The density, formation energy and mean nearest-neighbour distance were calculated for 13 crystals that contain copper. The method is LDA. The program is CP2K.

```
crystal             density (g/cm³)  formation energy (eV/atom)  mean nearest-neighbour distance (Å)
AlInCu2O4 (C2/m)              5.984                     -1.7538                                 1.88
AlCuO2 (P4mm)                 5.058                     -1.5363                                 1.91
GaCuO2 (P4mm)                 5.923                     -0.9240                                 1.96
LaCuO3 (R-3c)                 7.472                     -2.2987                                 2.03
CuS2 (Pa-3)                   4.643                     -0.3515                                 2.15
AlGa2Cu3S6 (C2/m)             4.148                     -0.5910                                 2.18
MgIn4CuS8 (F-43m)             4.550                     -0.7469                                 2.42
AlNiCu2 (P2/m)                7.818                     -0.2658                                 2.45
Al2Ni3Cu3 (Pmm2)              7.913                     -0.3533                                 2.48
Ti2AlNiCu12 (Fmm2)            8.392                     -0.0787                                 2.49
NiCu2Ag (P2)                 10.008                      0.1376                                 2.56
CuI2 (P4/mmm)                 4.771                     -0.1696                                 2.57
InCuBi (I4mm)                 9.879                      0.1977                                 2.84
```

The formation energy and the mean nearest-neighbour distance tend to rise together. A higher formation energy mostly goes with a larger mean nearest-neighbour distance. The tendency does not hold for AlCuO2 and LaCuO3. The formation energy of AlCuO2 is higher (-1.5363 eV/atom, against -2.2987 eV/atom for LaCuO3). Its mean nearest-neighbour distance is smaller (1.91 Å, against 2.03 Å). The largest value of the mean nearest-neighbour distance is 2.84 Å, for InCuBi. The smallest is 1.88 Å, for AlInCu2O4.